### Crystals of three elements: band gap and mean nearest-neighbour distance

Set: 10 crystals of three elements. Quantities: band gap and mean nearest-neighbour distance. Source: sX-LDA calculations in VASP.

```
crystal	structure	band gap (eV)	mean nearest-neighbour distance (Å)
La3ScO	Pm-3m	0.000	2.745
La3YO	Pm-3m	0.000	2.775
MgInSb	half-Heusler	0.000	3.018
LiMgSb	half-Heusler	0.000	2.679
Al2SbAs	P-6m2	0.000	2.656
MgAuSb	half-Heusler	0.000	2.769
MgAgSb	half-Heusler	0.000	2.786
HgCdSe2	Cm	0.594	2.633
Ga2TeSe	P3m1	0.900	2.498
ZnCdSe2	Cm	1.751	2.495
```

Top of the range in mean nearest-neighbour distance: MgInSb, 3.018 Å. Bottom: ZnCdSe2, 2.495 Å. In most cases, where the mean nearest-neighbour distance is larger, the band gap is smaller. Ga2TeSe and ZnCdSe2 nearly match in mean nearest-neighbour distance (2.498 Å, 2.495 Å). In band gap they are well apart (0.900 eV, 1.751 eV).